Density, mean nearest-neighbour distance, effective hole mass and band gap for a set of crystals that contain cadmium

For 20 crystals that contain cadmium, the density, mean nearest-neighbour distance, effective hole mass and band gap were calculated with PBE+D3(BJ), using SIESTA, and the results are collected in the following table.

\begin{tabular}{lrrrrr}
\hline
crystal & structure & density (g/cm³) & mean nearest-neighbour distance (Å) & hole mass (mₑ) & band gap (eV) \\
\hline
MgZn6CdO8 & Cm & 5.39 & 1.9997 & 0.546 & 0.93 \\
Mg4CdTe5 & R3m & 4.15 & 2.7983 & 0.397 & 1.85 \\
CdSnO2 & Imma & 6.39 & 2.2442 & 0.410 & 0.48 \\
Cs2CdClF3 & Immm & 4.47 & 2.4793 & 0.901 & 3.70 \\
MgZnCdS2O & Cmc2\_1 & 4.24 & 2.2296 & 0.659 & 1.34 \\
MgZn2CdTe4 & Cm & 5.25 & 2.6738 & 0.242 & 1.45 \\
Cd6Te4SeS & C222 & 5.60 & 2.7041 & 0.167 & 0.67 \\
Zn5Cd3S8 & Pm & 4.48 & 2.3600 & 0.458 & 1.85 \\
Mg4CdS5 & R3m & 2.63 & 2.4627 & 0.635 & 2.44 \\
Mg2Zn2Cd2S5O & Cm & 3.89 & 2.3027 & 0.578 & 1.36 \\
CaZn6CdS8 & P-42m & 3.84 & 2.3925 & 0.535 & 2.13 \\
Zn5CdS6 & P3m1 & 4.35 & 2.3344 & 0.607 & 1.87 \\
Cd4S3O & P-43m & 5.11 & 2.3578 & 0.221 & 0.51 \\
MgZnCdS3 & Cmc2\_1 & 3.65 & 2.4175 & 0.578 & 2.14 \\
Zn2Cd2SeS3 & P3m1 & 4.85 & 2.4088 & 0.401 & 0.89 \\
Zn5Cd2HgS8 & Pm & 4.90 & 2.3602 & 0.429 & 1.46 \\
Cs2CdCl2F2 & I4/mmm & 3.97 & 2.4910 & 0.831 & 3.61 \\
Cd6Te3Se2S & Cm & 5.50 & 2.6728 & 0.177 & 0.46 \\
MgZn2CdS4 & P3m1 & 3.74 & 2.3890 & 0.544 & 1.82 \\
Zn3CdO4 & P-43m & 5.98 & 2.0135 & 0.291 & 0.48 \\
\hline
\end{tabular}

The band gap ranges from 0.46 eV for Cd6Te3Se2S to 3.70 eV for Cs2CdClF3. A tendency can be seen in the table: where the density is higher, the band gap is usually smaller. An exception to this is found in Cs2CdClF3 and MgZn2CdS4. The density of Cs2CdClF3 is higher (4.47 g/cm³ against 3.74 g/cm³), yet its band gap is larger, at 3.70 eV compared with 1.82 eV.